For 11 crystals with the zinc-blende structure, the density of states near the Fermi level and Fermi velocity were calculated with PBE. The calculations were run in FLEUR, and the results are collected in the table. Mean atomic masses are taken from the formulas and are not results of the calculations.

| crystal | mean atomic mass (u) | DOS within 0.2 eV of the Fermi level (states/eV per atom) | mean Fermi velocity (×10⁵ m/s) |
|---|---|---|---|
| TaGe | 126.8 | 0.8 | 3.8 |
| AgTe | 117.7 | 0.9 | 5.4 |
| NiO | 37.3 | 0.9 | 2.2 |
| PdSi | 67.3 | 0.4 | 9.5 |
| InSi | 71.5 | 0.7 | 6.6 |
| ErS | 99.7 | 8.0 | 0.1 |
| MoN | 55.0 | 1.1 | 3.7 |
| FeGe | 64.2 | 1.8 | 2.2 |
| CuO | 39.8 | 1.2 | 2.7 |
| NiGe | 65.7 | 0.5 | 7.6 |
| TaC | 96.5 | 0.4 | 6.9 |

For PdSi, a Fermi velocity of 9.5 ×10⁵ m/s is calculated, which is the highest in the table. The lowest Fermi velocity is that of ErS, 0.1 ×10⁵ m/s. Crystals with a higher Fermi velocity tend to have a lower density of states near the Fermi level. This does not hold for every pair. MoN has a higher Fermi velocity than NiO (3.7 ×10⁵ m/s against 2.2 ×10⁵ m/s), but a higher density of states near the Fermi level (1.1 states/eV per atom against 0.9 states/eV per atom).